### Results for point defects in crystals that contain antimony: distance to the site's neighbours and change in volume per atom

I calculated the distance to the site's neighbours and change in volume per atom of 8 point defects in crystals that contain antimony with PBEsol, using VASP, and the values are collected below.

```
crystal,crystal structure,defect,mean distance to neighbours (Å),change in volume (%)
Ir2SbAsS2,P2_1,"Si-doped, cell of 24 atoms",2.40,-2.011
GaIn2SbP2,P3m1,12.5% Mg,2.57,-1.086
Al5Sb4As,R3m,"Sn-doped, cell of 40 atoms",2.64,0.017
Al4Sb2AsP,R3m,"Ge-doped, cell of 32 atoms",2.54,0.419
La4Sb3,I-43d,"Bi-doped, cell of 28 atoms",3.36,0.427
Li6BiSb,R-3m,"Zn-doped, −0.5% biaxial strain in the (0001) plane, cell of 32 atoms",3.01,0.466
AlGa3Sb4,R3m,"Pb-doped, cell of 32 atoms",2.89,2.542
Al2Ga3SbAs4,R3m,"Pb-doped, cell of 30 atoms",2.74,2.734
```

Of all entries, Pb-doped Al2Ga3SbAs4 shows the largest change in volume per atom, at 2.734 %, while the smallest change in volume per atom belongs to Si-doped Ir2SbAsS2, at -2.011 %. Most crystals with a larger change in volume per atom also have a larger distance to the site's neighbours. Compared with Bi-doped La4Sb3, Pb-doped Al2Ga3SbAs4 has a larger change in volume per atom (2.734 % against 0.427 %) and still a distance to the site's neighbours that is smaller (2.74 Å against 3.36 Å). Ge-doped Al4Sb2AsP and Bi-doped La4Sb3 have nearly the same change in volume per atom (0.419 % and 0.427 %) but clearly different distances to the site's neighbours (2.54 Å and 3.36 Å). Split by whether they contain aluminium, the crystals give mean changes in volume per atom of 1.428 % (the 4 that do) and -0.551 % (the rest).